What follows is a table of 11 crystals that contain niobium. For each, the mean nearest-neighbour distance and Fermi velocity come from calculations with HISS, carried out in the unnamed plane-wave code.

```
crystal   structure  mean nearest-neighbour distance (Å)  mean Fermi velocity (×10⁵ m/s)
NbTe      NiAs type                                 2.78                           5.544
NbS       NiAs type                                 2.50                           7.568
TaNbCN          R3m                                 2.17                          10.403
NbAu3        P4/mmm                                 2.89                           7.804
TaNbW2      Heusler                                 2.78                           7.072
NbGe2        I4/mmm                                 2.75                           9.069
NbSe      NiAs type                                 2.62                           6.433
NbRh3    Cu3Au type                                 2.71                           7.386
Hf2NbN         Cmmm                                 2.19                           5.179
Nb2W         I4/mmm                                 2.77                           5.727
Nb2V         I4/mmm                                 2.70                           4.672
```

In this table, the Fermi velocity and the mean nearest-neighbour distance show no clear relation to each other.